This table holds calculated values of formation energies for 7 crystals of space group P1 that contain phosphorus. The calculations used PBE and were run in VASP. No calculation was needed for the mean atomic mass, which follows from the formula.

```
crystal	mean atomic mass (u)	formation energy (eV/atom)
Pd4As3PBr4	83	-0.1915
Al2Ga8Sb6As3P	80	-0.2280
Mg2Zn2Si4P3N5	28	-0.6674
Ga6AsP4N	53	-0.3246
Ta2Nb2As3P	100	-0.6979
GaInAsP	73	-0.2759
TaNb3P4	73	-1.0153
```

Sorting the crystals by mean atomic mass gives no recognizable pattern in the formation energy.